## Debye temperature and band gap of crystals of space group P1

The table below lists the Debye temperature and band gap of 9 crystals of space group P1, calculated with PBE in the unnamed code.

| crystal | elastic Debye temperature (K) | band gap (eV) |
|---|---|---|
| CaAlGa3O7 | 436 | 2.843 |
| TiSi2GeN4O2 | 591 | 2.714 |
| Al3GaIn2N6 | 602 | 1.868 |
| Zn4SiGe3N8 | 552 | 1.825 |
| In4AsPO10 | 375 | 1.794 |
| Al5InSbAs3P2 | 355 | 1.148 |
| Ga2TeS2 | 220 | 1.046 |
| Ga7Sb3As2P2 | 306 | 0.205 |
| AlIn5SbAs3P2 | 254 | 0.000 |

Sorting the table by Debye temperature shows the band gap mostly increasing along with it. Compare Al3GaIn2N6 and CaAlGa3O7. The Debye temperature of Al3GaIn2N6 (602 K) is higher than that of CaAlGa3O7 (436 K), but the band gap of Al3GaIn2N6 (1.868 eV) is smaller than that of CaAlGa3O7 (2.843 eV). Among the crystals that contain antimony, 3 in number, the mean band gap is 0.451 eV, against 2.015 eV among the others. AlIn5SbAs3P2 and CaAlGa3O7 mark the lower and upper limits of the band gap, with 0.000 eV and 2.843 eV respectively.